Here we consider 8 crystals that contain arsenic and report their formation energy and mean nearest-neighbour distance, which were calculated at the PET-OMat-S level with UPET.

| crystal | formation energy (eV/atom) | mean nearest-neighbour distance (Å) |
|---|---|---|
| Al3InAs2P2 (Fmm2) | −0.461 | 2.4414 |
| BaPtAs (P2_13) | −0.983 | 2.7739 |
| OsAs2 (Pnnm) | −0.205 | 2.4734 |
| Ga6SbAs5 (Cm) | −0.281 | 2.5035 |
| GaIn3Sb2As2 (Cm) | −0.175 | 2.6395 |
| AlBSbAs (Cm) | 0.177 | 2.2742 |
| GaSb2AsP2 (Cm) | 0.059 | 2.5055 |
| OsAsP (P2/m) | −0.319 | 2.4118 |

Knowing the mean nearest-neighbour distance of a crystal in this set says little about its formation energy. Averaged over the 4 crystals that contain antimony, the formation energy is −0.055 eV/atom, while the remaining crystals average −0.492 eV/atom.

It should be kept in mind that such calculations say nothing about whether every one of these crystals can be synthesised. Some are known only on paper.